What follows is a table of maximum gap near the Fermi level, maximum atomic spin moment and substitution energy for 12 point defects in crystals that contain sulfur, computed with PBE in CP2K.

| crystal | crystal structure | defect | max. gap near the Fermi level (eV) | max. spin moment of an atom (μB) | substitution energy (eV) |
|---|---|---|---|---|---|
| HgSO4 | – | Al-doped, sheet, cell of 24 atoms | 2.7 | 0.804 | -5.36 |
| Li8S3O | Pm-3m | P-doped, cell of 48 atoms | 2.6 | 0.699 | 3.95 |
| LiGaS2 | I-42d | As-doped, cell of 32 atoms | 1.5 | 0.826 | 2.36 |
| Al2S3 | P6_1 | As-doped, cell of 30 atoms | 1.3 | 0.699 | 2.55 |
| SiGeS4 | I-4 | Bi-doped, cell of 30 atoms | 1.3 | 0.218 | 2.70 |
| Ti4SN4O | Cm | C-doped, cell of 30 atoms | 0.9 | 0.584 | 3.85 |
| S | P3_221 | Sb-doped, cell of 27 atoms | 0.9 | 0.832 | 0.49 |
| NaS2 | I-42d | P-doped, cell of 24 atoms | 0.8 | 0.656 | 1.64 |
| NaS | P6_3/mmc | P-doped, cell of 32 atoms | 0.5 | 0.633 | 1.70 |
| Hf3TeS5 | – | Bi-doped, sheet, cell of 36 atoms | 0.3 | 0.546 | 2.46 |
| Ga2NiS4 | – | In-doped, sheet, cell of 28 atoms | 0.3 | 1.244 | 0.59 |
| Pb2TeS | R-3m | C-doped, −1.5% biaxial strain in the (0001) plane, cell of 28 atoms | 0.2 | 0.000 | 5.45 |

There is a tendency for a higher substitution energy to go with a smaller maximum atomic spin moment. It is a tendency, not a strict rule. An example that does not fit is P-doped Li8S3O, whose substitution energy of 3.95 eV is higher than the 2.46 eV of Bi-doped Hf3TeS5, while its maximum atomic spin moment, at 0.699 μB, is larger than the 0.546 μB of Bi-doped Hf3TeS5. In-doped Ga2NiS4 has the largest maximum atomic spin moment in the table, at 1.244 μB. The smallest maximum atomic spin moment belongs to C-doped Pb2TeS, at 0.000 μB. All defects here are neutral. Their energies are for atoms exchanged with the pure elements.